### Point defects in crystals that contain molybdenum: distance to the site's neighbours and change in volume per atom

This table lists the distance to the site's neighbours and change in volume per atom of 17 point defects in crystals that contain molybdenum. All values were calculated with PBE+D3(BJ) in the unnamed code.

<table>
<tr><th>crystal</th><th>crystal structure</th><th>defect</th><th>mean distance to neighbours (Å)</th><th>change in volume (%)</th></tr>
<tr><td>Nb2WMoS8</td><td>Pmm2</td><td>Ga-doped, cell of 48 atoms</td><td>2.492</td><td>0.1</td></tr>
<tr><td>TaMoTeS3</td><td>P3m1</td><td>V-doped, cell of 24 atoms</td><td>2.404</td><td>-1.3</td></tr>
<tr><td>Mo4Se5S3</td><td>Cm</td><td>Sb-doped, cell of 24 atoms</td><td>2.653</td><td>3.4</td></tr>
<tr><td>TaMoSe4</td><td>P-6m2</td><td>P-doped, cell of 24 atoms</td><td>2.413</td><td>-1.2</td></tr>
<tr><td>VMo3S8</td><td>Imm2</td><td>Sc-doped, cell of 24 atoms</td><td>2.480</td><td>2.6</td></tr>
<tr><td>WMoS4</td><td>P-6m2</td><td>11.1% V</td><td>2.345</td><td>-0.7</td></tr>
<tr><td>WMo3S8</td><td>Pmm2</td><td>As-doped, cell of 24 atoms</td><td>2.529</td><td>-0.4</td></tr>
<tr><td>Mo4SeS7</td><td>Cm</td><td>7.14% Cl</td><td>2.489</td><td>-0.1</td></tr>
<tr><td>WMo3SeS7</td><td>P3m1</td><td>Cl-doped, cell of 48 atoms</td><td>2.509</td><td>-0.3</td></tr>
<tr><td>TaMoSe2S2</td><td>P-6m2</td><td>Cl-doped, cell of 24 atoms</td><td>2.560</td><td>0.5</td></tr>
<tr><td>W3MoS8</td><td>Imm2</td><td>Sb-doped, cell of 48 atoms</td><td>2.546</td><td>1.9</td></tr>
<tr><td>ZrMoS4</td><td>P-6m2</td><td>I-doped, −1.6% biaxial strain in the (0001) plane, cell of 24 atoms</td><td>2.916</td><td>3.6</td></tr>
<tr><td>ReMoSe2S2</td><td>Cm</td><td>As-doped, cell of 24 atoms</td><td>2.555</td><td>0.3</td></tr>
<tr><td>Ta2WMoS8</td><td>Cm</td><td>P-doped, cell of 24 atoms</td><td>2.450</td><td>-0.6</td></tr>
<tr><td>MoS2</td><td>P6_3/mmc</td><td>As-doped, +0.75% biaxial strain in the (0001) plane, cell of 24 atoms</td><td>2.526</td><td>-1.3</td></tr>
<tr><td>Mo4Te3Se2S3</td><td>Cm</td><td>12.5% P</td><td>2.445</td><td>-1.4</td></tr>
<tr><td>NbMo3Se8</td><td>P-6m2</td><td>Ta-doped, cell of 48 atoms</td><td>2.569</td><td>0.0</td></tr>
</table>

The distance to the site's neighbours ranges from 2.345 Å for WMoS4 with 11.1% V to 2.916 Å for I-doped ZrMoS4. Across the table, a larger distance to the site's neighbours tends to go with a larger change in volume per atom. As-doped WMo3S8 and Sc-doped VMo3S8 are an example where the tendency fails: the distance to the site's neighbours of As-doped WMo3S8 is larger (2.529 Å against 2.480 Å), and still its change in volume per atom, -0.4 %, is smaller than the 2.6 % found for Sc-doped VMo3S8. Compare As-doped WMo3S8 and Sb-doped W3MoS8. Their distances to the site's neighbours, 2.529 Å and 2.546 Å, are close, while their changes in volume per atom are not: -0.4 % for As-doped WMo3S8, 1.9 % for Sb-doped W3MoS8.